**Table of shear modulus and density for crystals of space group P2/m that contain tungsten**

Here we look at 11 crystals of space group P2/m that contain tungsten. The table shows their shear modulus and density. We calculated these values with SevenNet-0, using SevenNet.

```
crystal,shear modulus (GPa),density (g/cm³)
TaW3,45.5,18.282
TaW2Mo,44.1,16.111
NbW3,40.6,16.096
TaNbW2,42.9,15.550
TiTaW2,38.2,14.890
ZrTaW2,17.1,14.643
NbW2Mo,41.6,13.932
ZrW2MoN4,116.9,11.959
WMo7N8,136.1,9.828
Al2WMo3,19.6,9.229
WGe2SnO8,81.3,7.175
```

Which crystal has the highest density? The answer is TaW3, with 18.282 g/cm³. The lowest density is found for WGe2SnO8, with 7.175 g/cm³. Does the shear modulus depend on the density here? The table gives no clear sign of it. Some crystals contain tantalum. There are 5 of them. On average, their density is 15.895 g/cm³. For the others, the average is 11.370 g/cm³.